Crystals that contain strontium: Debye temperature and elastic constant C33

Using SevenNet 0.13.0 with SevenNet-l3i5, we obtained the Debye temperature and elastic constant C33 of 15 crystals that contain strontium, listed in the table below.

```
crystal     structure  elastic Debye temperature (K)  C33 (GPa)
SrCa2As2        P-3m1                          242.7       44.1
BaSrTa2O6      P4/mmm                          403.2      345.5
SrCa2P2         P-3m1                          307.9       47.0
Ba2SrZr3O9      P-3m1                          518.0      249.6
SrMnTeO6         P312                          405.0      103.1
Sr2SiO4        I4/mmm                          534.9      238.3
BaSr2O3         P-3m1                          368.5      143.5
SrCa2N2         P-3m1                          349.7       71.0
SrCd2F6         P-3m1                          304.6      122.1
Sr2Sc2As2C      P-6m2                          259.1      128.7
Sr2NiCuP2       P-6m2                          324.3       93.1
Sr3HfTi2O9      P-3m1                          568.7      273.8
Sr2NiCuAs2      P-6m2                          272.0       81.3
SrMnWO6          P312                          368.8      102.6
Sr2TaAlO6      P4/mcc                          547.2      320.1
```

Of all entries, Sr3HfTi2O9 has the highest Debye temperature, 568.7 K, and SrCa2As2 the lowest, 242.7 K. Crystals with a higher elastic constant C33 mostly have a higher Debye temperature as well. Sr2Sc2As2C and SrCa2N2 go against this tendency. Sr2Sc2As2C has the higher elastic constant C33 (128.7 GPa against 71.0 GPa), yet its Debye temperature, 259.1 K, is lower than that of SrCa2N2, 349.7 K.